None of the numbers in this table were measured. They are the transverse speed of sound, bulk modulus and density of 16 crystals of 5 elements, computed with Stillinger-Weber in LAMMPS 22 Jul 2025.

| crystal | transverse speed of sound (km/s) | bulk modulus (GPa) | density (g/cm³) |
|---|---|---|---|
| Zn8Cd2TeSe4S5 (Pm) | 2.6 | 76 | 4.9 |
| Zn2Cd2TeSeS2 (Fmm2) | 2.5 | 66 | 5.2 |
| Zn2Cd2TeSeS2 (P-42_1m) | 2.5 | 66 | 5.2 |
| Zn7CdTe4Se2S2 (Pm) | 2.5 | 78 | 5.3 |
| Zn4CdTe2Se2S (Cm) | 2.5 | 73 | 5.4 |
| Zn2Cd2Te2SeS (Amm2) | 2.2 | 60 | 5.5 |
| Zn3Cd3Te4SeS (Pm) | 2.1 | 57 | 5.6 |
| ZnCd2HgSe2S2 (Aem2) | 2.3 | 63 | 5.9 |
| Cd3HgTeSeS2 (Amm2) | 2.1 | 54 | 6.1 |
| ZnCd2HgSe3S (Pm) | 2.2 | 59 | 6.1 |
| Zn3Cd2HgTe3Se3 (P31m) | 1.9 | 56 | 6.2 |
| Cd5Hg3Te6SeS (P1) | 1.7 | 45 | 6.7 |
| Cd3Hg3TeSe2S3 (P31m) | 2.0 | 57 | 6.7 |
| Cd3Hg3Te2SeS3 (P31m) | 1.8 | 54 | 6.7 |
| Zn2Hg2TeSe2S (P3m1) | 1.9 | 67 | 6.8 |
| Cd2Hg2Te2SeS (Pmm2) | 1.7 | 48 | 6.9 |

The density ranges from 4.9 g/cm³ for Zn8Cd2TeSe4S5 up to 6.9 g/cm³ for Cd2Hg2Te2SeS. Crystals with a higher density tend to have a lower transverse speed of sound. One exception is ZnCd2HgSe3S. Its density of 6.1 g/cm³ is higher than the 5.6 g/cm³ of Zn3Cd3Te4SeS, but its transverse speed of sound, at 2.2 km/s, is higher than that of Zn3Cd3Te4SeS, at 2.1 km/s. Another case of this kind involves Zn2Hg2TeSe2S and Cd5Hg3Te6SeS. With a higher density of 6.8 g/cm³ against 6.7 g/cm³ for Cd5Hg3Te6SeS, Zn2Hg2TeSe2S might be expected to follow the tendency, yet its transverse speed of sound of 1.9 km/s is higher than the 1.7 km/s found for Cd5Hg3Te6SeS. If we separate the 9 crystals that contain mercury from the rest, the mean density comes to 6.5 g/cm³ for that group and 5.3 g/cm³ for the others.